# Calculated volume per atom, effective electron mass and formation energy for crystals of space group P3m1 that contain nitrogen

Calculations with LDA in CP2K give the volume per atom, effective electron mass and formation energy of the 12 crystals of space group P3m1 that contain nitrogen shown in the table.

```
crystal     volume per atom (Å³)  electron mass (mₑ)  formation energy (eV/atom)
ScAlB2N4                   8.745               1.232                     -1.1906
AlInBN3                   10.268               0.304                     -0.6843
Al5BPN5                   10.475               0.648                     -1.5097
MgSiN2                    10.690               0.306                     -1.1222
AlGa2N3                   10.875               0.220                     -1.1251
Sc2BN3                    11.189               1.161                     -1.2795
MgGeN2                    11.683               0.147                     -0.6625
In2BN3                    12.058               0.093                     -0.0604
Sc3GaIn2N6                13.696               0.272                     -1.2152
YAlN2                     13.751               0.263                     -1.5855
ScInN2                    14.178               0.198                     -1.1527
ScIn2N3                   14.757               0.144                     -0.7964
```

Reading down the effective electron mass column, the largest value is that of ScAlB2N4, 1.232 mₑ, and the smallest value is that of In2BN3, 0.093 mₑ. As a rule, though not without exception, a crystal with a larger volume per atom has a smaller effective electron mass. The trend does not hold for every pair. Sc2BN3 has the larger volume per atom (11.189 Å³ against 10.268 Å³), yet its effective electron mass is larger than that of AlInBN3 (1.161 mₑ against 0.304 mₑ). The tendency fails for YAlN2 and MgGeN2 too. Although the volume per atom of YAlN2, 13.751 Å³, is larger than that of MgGeN2, 11.683 Å³, the effective electron mass of YAlN2, 0.263 mₑ, is larger than that of MgGeN2, 0.147 mₑ. For the 5 entries that contain boron, the effective electron mass averages 0.688 mₑ. For all other entries it averages 0.221 mₑ.